**Overview of lattice parameter a and formation energy in crystals of space group Imma that contain fluorine**

This table collects 19 crystals of space group Imma that contain fluorine. Their lattice parameter a and formation energy were calculated with VASP at the PBE+U level. The mean atomic mass column needs no calculation of its own, since the formula fixes it.

| crystal | a (Å) | formation energy (eV/atom) | mean atomic mass (u) |
|---|---|---|---|
| Tl2FePdF7 | 8.00 | -2.132 | 64 |
| VMnTl2F7 | 7.96 | -2.761 | 59 |
| Na2YMnF7 | 7.87 | -3.497 | 29 |
| GaTl2CoF7 | 7.76 | -2.476 | 61 |
| GaCoAu2F7 | 7.68 | -1.840 | 60 |
| CsTlCoF6 | 7.66 | -2.462 | 57 |
| BaNi2AgF7 | 7.61 | -2.626 | 45 |
| VCoCu2F7 | 7.57 | -2.161 | 34 |
| Na2MnFeF7 | 7.48 | -2.895 | 26 |
| Na2CrNiF7 | 7.29 | -2.886 | 26 |
| Na2MgFeF7 | 7.28 | -3.151 | 24 |
| RbMgCoF6 | 7.26 | -2.996 | 31 |
| KCrFeF6 | 7.23 | -2.936 | 29 |
| RbMnNiF6 | 7.21 | -2.740 | 35 |
| RbLiMnF6 | 7.03 | -2.785 | 29 |
| CsFePdF5 | 6.83 | -2.364 | 49 |
| CsMnPdF5 | 6.79 | -2.503 | 49 |
| CsMnCoF5 | 6.69 | -2.717 | 43 |
| Li2NiF4 | 5.85 | -2.841 | 21 |

Looking at mean atomic mass and formation energy side by side, most crystals with a higher mean atomic mass also show a higher formation energy. An example that goes the other way: the mean atomic mass of VMnTl2F7 (59 u) is higher than that of VCoCu2F7 (34 u), and still VMnTl2F7 has a lower formation energy, -2.761 eV/atom compared with -2.161 eV/atom. Na2YMnF7 likewise does not follow the tendency when set against Li2NiF4. With 29 u, its mean atomic mass is higher than the 21 u of Li2NiF4, while its formation energy is lower, at -3.497 eV/atom compared with -2.841 eV/atom. VMnTl2F7 and GaCoAu2F7 have nearly the same mean atomic mass (59 u and 60 u), but their formation energies clearly differ: -2.761 eV/atom against -1.840 eV/atom.